## Computed bulk modulus and lattice parameter a for crystals with the rock-salt structure that contain selenium

We report here the bulk modulus and lattice parameter a of 6 crystals with the rock-salt structure that contain selenium, as calculated at the SevenNet-0 level in SevenNet.

```
crystal,bulk modulus (GPa),a (Å)
BaSe,40.47,6.6542
PbSe,41.33,6.2229
CaSe,44.95,5.9639
SnSe,47.57,6.0587
GeSe,62.90,5.7012
MgSe,67.52,5.5128
```

Broadly speaking, the lattice parameter a and the bulk modulus move in opposite directions: where the former is larger, the latter is usually lower. This tendency is not without exceptions. SnSe has a larger lattice parameter a than CaSe (6.0587 Å against 5.9639 Å), yet its bulk modulus is higher (47.57 GPa against 44.95 GPa).